# Calculated work function and maximum atomic spin moment for films with (001) faces

Using SIESTA 5.4.2 at the vdW-DF-cx level, we have calculated the work function and maximum atomic spin moment of 10 films with (001) faces, and the table below sets them side by side. Before these calculations were made, the crystal structures had been relaxed with a different method, PBEsol.

```
crystal     crystal structure                    film  work function (eV)  max. spin moment of an atom (μB)
Ni2Pt(001)               P2/m                  12.5 Å               5.383                              0.79
NiPd3(001)               C2/c                   6.6 Å               5.231                              0.99
Ni5Pd(001)               P2/m                  12.2 Å               5.054                              0.74
MnCo3(001)                  –  8 Å, Mn at the surface               4.818                              2.88
FeCo2(001)               Cmcm                   8.1 Å               4.818                              2.71
NiCu(001)                C2/m                  17.0 Å               4.618                              0.35
AlCo3(001)                  –  8 Å, Al at the surface               4.590                              1.48
VO2(001)             P4_2/mnm                   7.0 Å               4.590                              0.88
Co(001)                   fcc                   8.8 Å               4.481                              1.82
HfVO4(001)               P2_1                   5.0 Å               2.840                              0.95
```

Comparing the work function with the maximum atomic spin moment, we find no clear pattern connecting the two for these crystals. A similar work function does not guarantee a similar maximum atomic spin moment. For NiCu(001) and AlCo3(001) the work function is 4.618 eV and 4.590 eV, but the maximum atomic spin moment is 0.35 μB and 1.48 μB.